### Arsenic vacancies: maximum shift of a host atom and outward shift of the neighbours

The table lists the maximum shift of a host atom and outward shift of the neighbours of 9 arsenic vacancies. All values were calculated with PBEsol in the unnamed plane-wave code.

| crystal | crystal structure | defect | max. shift of a host atom (Å) | mean outward shift of neighbours (Å) |
|---|---|---|---|---|
| Al2GaAs3 | P3m1 | As vacancy (next to 3 Al and 1 Ga), +1% biaxial strain in the (0001) plane, cell of 53 atoms | 0.719 | -0.265 |
| NiRhAs | P4/nmm | As vacancy, cell of 23 atoms | 0.046 | -0.025 |
| In7As6P | R3 | As vacancy (site 2 of 2), cell of 27 atoms | 0.708 | -0.231 |
| Ba3AlAs3 | Cmce | As vacancy (next to 2 Al), cell of 27 atoms | 0.481 | -0.282 |
| AlGa2BAs4 | P3m1 | As vacancy (next to 4 Ga), cell of 31 atoms | 0.606 | -0.285 |
| Al2SbAs | P3m1 | As vacancy (site 3 of 3), cell of 47 atoms | 1.223 | -0.413 |
| Ca3Ag3As2P | P-6 | As vacancy (next to 3 Ag and 6 Ca), cell of 26 atoms | 0.044 | -0.009 |
| Al3Ga3SbAs5 | P3m1 | As vacancy (site 2 of 5), cell of 47 atoms | 0.655 | -0.325 |
| ZrAs | P6_3/mmc | As vacancy (site 2 of 2), cell of 31 atoms | 0.087 | 0.074 |

The outward shift of the neighbours mostly goes down as the maximum shift of a host atom goes up. The As vacancy in Al2GaAs3 and the As vacancy in AlGa2BAs4 run the other way. The maximum shift of a host atom of the As vacancy in Al2GaAs3, at 0.719 Å, is larger than the 0.606 Å of the As vacancy in AlGa2BAs4, yet the outward shift of the neighbours of the As vacancy in Al2GaAs3 is larger, at -0.265 Å against -0.285 Å. Another exception is the As vacancy in In7As6P compared with the As vacancy in Ba3AlAs3. Its maximum shift of a host atom is larger, 0.708 Å against 0.481 Å. Its outward shift of the neighbours, at -0.231 Å, is nonetheless larger than that of the As vacancy in Ba3AlAs3, at -0.282 Å. Crystals that contain aluminium (5 of them) average -0.314 Å in outward shift of the neighbours, against -0.048 Å for the remainder. By outward shift of the neighbours, the As vacancy in ZrAs comes out on top with 0.074 Å and the As vacancy in Al2SbAs at the bottom with -0.413 Å.